We use the unnamed code with r2SCAN to calculate the density and volume per atom of 18 elemental crystals. The table shows the results.

| crystal | density (g/cm³) | volume per atom (Å³) |
|---|---|---|
| Ga (I4/mmm) | 6.5 | 17.9 |
| V (R-3m) | 6.2 | 13.7 |
| Cd (hcp) | 8.5 | 22.0 |
| Pt (hcp) | 21.0 | 15.4 |
| Be (P4_2/mnm) | 1.9 | 8.0 |
| Ru (diamond) | 8.5 | 19.8 |
| Zr (Pm-3n) | 6.5 | 23.2 |
| Eu (I4/mmm) | 5.8 | 43.4 |
| W (Pm-3m) | 16.9 | 18.1 |
| H (I4/mmm) | 0.1 | 15.6 |
| Ge (P4_32_12) | 5.8 | 20.9 |
| Nb (P6_3/mmc) | 7.2 | 21.4 |
| Br (P3_121) | 3.7 | 36.0 |
| Ru (I4/mmm) | 11.1 | 15.1 |
| Ta (R-3m) | 13.8 | 21.8 |
| Ge (Ia-3) | 5.7 | 21.1 |
| Sn (Cmme) | 7.4 | 26.7 |
| Be (P6_3/mmc) | 1.9 | 7.9 |

The volume per atom does not follow the density in any clear way here. Density is the mean atomic mass divided by the volume per atom. With the mass in u and the volume in Å³, multiplying by 1.6605 gives the density in g/cm³.